Computed formation energies of crystals that contain platinum

We computed formation energies with r2SCAN in VASP 6.6.1 for 7 crystals that contain platinum, and the table gives the results. Unlike the other columns, the mean atomic mass needs no calculation, since the formula fixes it. These calculations say nothing about whether every crystal here can actually be made. Some are known only on paper.

| crystal | formation energy (eV/atom) | mean atomic mass (u) |
|---|---|---|
| NbPt (R-3m) | -0.37 | 144.0 |
| ZrTi2PtSi4 (Pm) | -0.63 | 61.8 |
| Ta2PtO6 (P4_2/mnm) | -2.29 | 72.6 |
| CoPd3Pt4Si8 (Pm) | -0.59 | 86.4 |
| Ta8Ni3Pt (Ibam) | -0.30 | 151.6 |
| Al6CuPt3Ir2 (Cmmm) | -0.90 | 99.6 |
| Ti2NiPtSi2 (Pmn2_1) | -0.97 | 67.6 |

As a rule, crystals with a higher mean atomic mass here also have a higher formation energy, though not every pair follows it. The tendency does not hold for Ta2PtO6 compared with ZrTi2PtSi4. Although the mean atomic mass of Ta2PtO6 is higher, at 72.6 u against 61.8 u, its formation energy of -2.29 eV/atom is lower than the -0.63 eV/atom of ZrTi2PtSi4. The highest formation energy in the table belongs to Ta8Ni3Pt (-0.30 eV/atom), the lowest to Ta2PtO6 (-2.29 eV/atom).